# Computed Young's modulus and density of crystals of space group C2/m

For 11 crystals of space group C2/m, the table gives the Young's modulus and density as calculated with PET-OMat-S. The calculations were run in UPET.

| crystal | Young's modulus (GPa) | density (g/cm³) |
|---|---|---|
| Mg4ZnPd | 65 | 3.99 |
| CrAl8Mo | 148 | 4.02 |
| Pt2WSnS8 | 59 | 5.91 |
| Zr5HfN6 | 329 | 8.25 |
| MnFe2Ni3 | 176 | 8.30 |
| Ni3Sb4 | 77 | 8.33 |
| HfTi2NbN4 | 340 | 8.34 |
| TaNb3C4 | 409 | 9.26 |
| WMo6 | 302 | 11.37 |
| Fe2NiPt | 201 | 11.95 |
| HfTa2C3 | 467 | 13.76 |

As a rule, a higher Young's modulus goes with a higher density in this table, with some exceptions. Compare HfTi2NbN4 and Fe2NiPt: the Young's modulus is higher for HfTi2NbN4 (340 GPa, against 201 GPa), but the density is lower (8.34 g/cm³, against 11.95 g/cm³). Zr5HfN6 and Ni3Sb4 go against the tendency as well: Zr5HfN6 has the higher Young's modulus (329 GPa against 77 GPa), yet its density of 8.25 g/cm³ is lower than the 8.33 g/cm³ of Ni3Sb4. Of all the crystals here, HfTa2C3 has the highest density (13.76 g/cm³), while Mg4ZnPd has the lowest (3.99 g/cm³).